**Crystals of two elements: shear modulus, mean nearest-neighbour distance and Debye temperature**

The table lists shear modulus, mean nearest-neighbour distance and Debye temperature for 9 crystals of two elements, calculated with revPBE in SIESTA 5.4.2. The mass column is derived from the formula alone.

| crystal | shear modulus (GPa) | mean nearest-neighbour distance (Å) | elastic Debye temperature (K) | mean atomic mass (u) |
|---|---|---|---|---|
| CdAu (WC type) | 21.19 | 2.965 | 159 | 155 |
| TaNb (Cmmm) | 49.67 | 2.883 | 255 | 137 |
| CdPd (WC type) | 23.78 | 2.857 | 197 | 109 |
| AlRu (CsCl type) | 105.14 | 2.610 | 510 | 64 |
| GaAs (zinc blende) | 39.42 | 2.531 | 323 | 72 |
| AlNi (CsCl type) | 69.45 | 2.520 | 499 | 43 |
| SiGe (zinc blende) | 57.92 | 2.458 | 460 | 50 |
| WO3 (P6/mmm) | 111.27 | 1.925 | 560 | 58 |
| SiC (P6_3mc) | 189.01 | 1.905 | 1150 | 20 |

As a rule, the shear modulus is higher in crystals whose Debye temperature is higher. Compare GaAs and TaNb: Debye temperature is 323 K and 255 K, shear modulus is 39.42 GPa and 49.67 GPa. So GaAs has the higher Debye temperature but the lower shear modulus. Of all entries, SiC shows the highest shear modulus (189.01 GPa) and CdAu the lowest (21.19 GPa).